Shear modulus, Fermi velocity, Poisson's ratio and lattice parameter a for a set of crystals of the Cu3Au type

The following table gives calculated values for 8 crystals of the Cu3Au type: the shear modulus, Fermi velocity, Poisson's ratio and lattice parameter a, obtained with PBEsol in GPAW.

```
crystal  shear modulus (GPa)  mean Fermi velocity (×10⁵ m/s)  Poisson's ratio   a (Å)
CaTl3                   16.3                             9.0           0.3215  4.7512
LaIn3                   33.6                             4.6           0.2641  4.6951
LaGa3                   40.6                             5.8           0.2531  4.3946
Pd3Pt                   57.8                             2.8           0.3827  3.8864
NiPt3                   96.4                             3.0           0.3390  3.8269
CoPd3                   79.4                             2.5           0.3287  3.8051
HfCo3                   86.0                             2.4           0.3180  3.6810
CoCu3                   59.0                             2.3           0.3554  3.5519
```

With 96.4 GPa, the shear modulus of NiPt3 is the highest in the table. The shear modulus of CaTl3, 16.3 GPa, is the lowest. There is a general trend in the table. When the shear modulus is higher, the lattice parameter a is in most cases smaller. An exception can be seen in NiPt3 and CoCu3. With a shear modulus of 96.4 GPa against 59.0 GPa, NiPt3 has the higher shear modulus, and still its lattice parameter a is larger: 3.8269 Å against 3.5519 Å for CoCu3.